The table lists the net spin moment per atom and formation energy of 16 crystals that contain iron, calculated with PBEsol in VASP 6.6.1.

| crystal | structure | net moment per atom (μB) | formation energy (eV/atom) |
|---|---|---|---|
| Fe3CoNi5Pt3 | Pmm2 | 1.20 | −0.1486 |
| Fe3CoNi5Pt3 | Pmmm | 1.24 | −0.1152 |
| Fe3Mo | Fm-3m | 1.39 | 0.0472 |
| MnFe2Ni5Pt4 | Pmm2 | 1.19 | −0.1740 |
| Fe2Co3Ni3Pd | P31m | 1.37 | 0.0486 |
| FeCo2Ni | Pmm2 | 1.55 | 0.0188 |
| FeRu2Sn | Heusler | 1.02 | 0.0178 |
| Fe12SnPbBi2 | P-6m2 | 1.82 | 0.2276 |
| TaFe3 | Cu3Au type | 0.71 | −0.0782 |
| Fe4Ni3 | C2/m | 1.67 | 0.1171 |
| Fe4Ni7Pt5 | Cmm2 | 1.19 | −0.1427 |
| Fe2AsO5 | I4_1/amd | 0.00 | −1.2086 |
| Fe3Co8Pd | P2/m | 1.72 | 0.0358 |
| GaFe2O4 | spinel | 1.29 | −1.4418 |
| Fe7Co4Ni3 | Pm | 1.82 | 0.0170 |
| MnFePd | P3m1 | 2.17 | 0.1741 |

There is a tendency for the formation energy to be higher where the net spin moment per atom is larger. A departure from this pattern appears for GaFe2O4 and TaFe3. The net spin moment per atom is larger for GaFe2O4 (1.29 μB) than for TaFe3 (0.71 μB), yet the formation energy is lower for GaFe2O4 (−1.4418 eV/atom) than for TaFe3 (−0.0782 eV/atom).

The comparison of Fe7Co4Ni3 with Fe2Co3Ni3Pd also departs from the tendency. The net spin moment per atom is 1.82 μB for Fe7Co4Ni3 and 1.37 μB for Fe2Co3Ni3Pd, so it is larger for Fe7Co4Ni3. The formation energy of Fe7Co4Ni3, 0.0170 eV/atom, is nonetheless lower than the 0.0486 eV/atom obtained for Fe2Co3Ni3Pd. The formation energy is highest for Fe12SnPbBi2 and lowest for GaFe2O4.